Using GPAW and PBEsol, we obtained the minimum direct gaps of 12 crystals of space group P-43m, listed in the table that follows. The mean atomic mass listed alongside is simply derived from each formula.

| crystal | minimum direct gap (eV) | mean atomic mass (u) |
|---|---|---|
| Si7Ge | 0.3 | 34 |
| Ge3C5 | 1.6 | 35 |
| Y3AlN4 | 0.7 | 44 |
| AlB3As4 | 0.8 | 45 |
| Sr4Cl5F3 | 5.1 | 49 |
| Y4ZnN4O | 0.5 | 49 |
| Be4TeSe3 | 3.6 | 50 |
| Si3As4 | 0.5 | 55 |
| Rb4GeS4 | 2.2 | 60 |
| Si3Ge4Sn | 0.2 | 62 |
| MgZn3Te4 | 1.4 | 91 |
| Sc2Hg3Sb4 | 0.6 | 131 |

The minimum direct gap and the mean atomic mass vary largely independently of each other across the table.